# Band gaps across crystals that contain hydrogen

Here we turn to 12 crystals that contain hydrogen. Their band gaps, as calculated with HSE06@PBE in GPAW, are listed in the table that follows. The geometries entering these calculations come from a prior relaxation with PBEsol. Only the mean atomic mass stands apart from the calculated values, because it is determined by the formula.

\begin{tabular}{lrrr}
\hline
crystal & structure & mean atomic mass (u) & band gap (eV) \\
\hline
Ba2AlGaSi2H2 & Cm & 54 & 0.96 \\
Rb2ZnCdH4I6O2 & P1 & 72 & 3.74 \\
KH2BrCl2O & Pc & 30 & 3.79 \\
Sr3ZnHF7 & Amm2 & 39 & 4.18 \\
K4HBr3 & Pm-3m & 50 & 4.38 \\
Mg3H3N & Pm-3m & 13 & 4.44 \\
Rb2CaH4 & I4/mmm & 31 & 4.47 \\
NaAlH4 & P4\_2/nmc & 9 & 4.72 \\
Na2HF & P4/mmm & 16 & 4.76 \\
Zn4AsPH2O10 & P1 & 29 & 4.83 \\
Li4H3Cl & Pm-3m & 8 & 5.09 \\
Li3AgH4F8 & R-3m & 18 & 5.26 \\
\hline
\end{tabular}

The band gap ranges from 0.96 eV for Ba2AlGaSi2H2 up to 5.26 eV for Li3AgH4F8. On the whole, crystals with a larger band gap tend to have a lower mean atomic mass, although the trend is not without exceptions. Zn4AsPH2O10 is one case that doesn't fit. Its band gap of 4.83 eV is larger than the 4.44 eV of Mg3H3N. Its mean atomic mass of 29 u is higher than the 13 u of Mg3H3N.